## Crystals of space group P2_1: density, shear modulus and Debye temperature

Calculations with PET-OMAD-S in UPET 0.3.1 give the density, shear modulus and Debye temperature shown here. The set holds 20 crystals of space group P2_1.

```
crystal    density (g/cm³)  shear modulus (GPa)  elastic Debye temperature (K)
Pd2TeSe2S            6.434                   22                          213.8
Mg2SiGeN4            3.802                   91                          725.3
Pt2AsN3             11.986                   74                          363.4
Zn3MoN4              5.877                   50                          420.6
Ru2SiGe              9.339                   85                          420.1
HfWO4               10.972                  106                          469.7
Cu3PS4               4.193                   22                          298.4
GaInSeS              5.423                   20                          223.2
ZnH4SN2              2.710                   18                          392.4
IrMoGe2             12.158                   74                          334.4
HfSnS4               5.572                   32                          288.6
RuMoGe2              9.756                   95                          423.9
WMoGe2              11.649                  108                          407.5
Re2SiGe             14.023                   98                          365.3
Ca2YInTe5            5.481                   16                          179.0
GaRu2P               9.323                   88                          428.7
GeSn                 6.383                   24                          221.3
ZnH4SeN2             3.360                   16                          325.2
TiPtSiGe             9.102                   47                          302.9
WMoO6                5.692                   46                          389.7
```

Group the crystals by whether they contain sulfur. There are 5 that do, with a mean shear modulus of 23 GPa. The others have a mean of 68 GPa. As a rule, a higher density goes with a higher shear modulus. Some crystals may not follow it. Not every crystal fits. Pd2TeSe2S has a higher density than Mg2SiGeN4 (6.434 g/cm³ against 3.802 g/cm³), but a lower shear modulus (22 GPa against 91 GPa).